### The transverse speed of sound and band gap of crystals that contain tellurium as calculated

The table below lists 17 crystals that contain tellurium together with their transverse speed of sound and band gap, all of which were calculated with r2SCAN in the unnamed code.

```
crystal         structure  transverse speed of sound (km/s)  band gap (eV)
CdCu2SiTe4           Aem2                             1.818           0.00
ZnTe            rock salt                             1.943           0.00
Mn4GeTe5             R-3m                             2.303           0.00
CdHg2Te3             P3m1                             1.380           0.00
Al2GaCd3Bi3Te3         Cm                             1.793           0.00
GaCdBiTe              R3m                             1.725           0.00
PdPt3Te8              R-3                             1.771           0.00
CdPb3Te4            Pm-3m                             1.692           0.00
GeSn2Te4             C2/m                             1.629           0.00
Cu2SiTe3             Imm2                             2.194           0.00
Eu3Te2S             P-3m1                             2.112           0.00
ZrSnTe             P4/nmm                             2.747           0.00
MgNi5Te6            P-31m                             1.805           0.00
Mg6Te5Se             C2/m                             2.733           1.08
CdTe                  R3m                             1.565           1.20
ZnCdTe2                Cm                             1.815           1.37
ZnAl2Te4            P-42m                             2.180           2.00
```

- The transverse speed of sound does not appear to follow the band gap in any clear way for these crystals.
- If we separate out the 7 crystals that contain cadmium, their mean transverse speed of sound is 1.684 km/s, while the others average 2.142 km/s.
- The transverse speed of sound ranges from 1.380 km/s for CdHg2Te3 up to 2.747 km/s for ZrSnTe, so these two crystals mark the lowest and the highest transverse speed of sound in the table.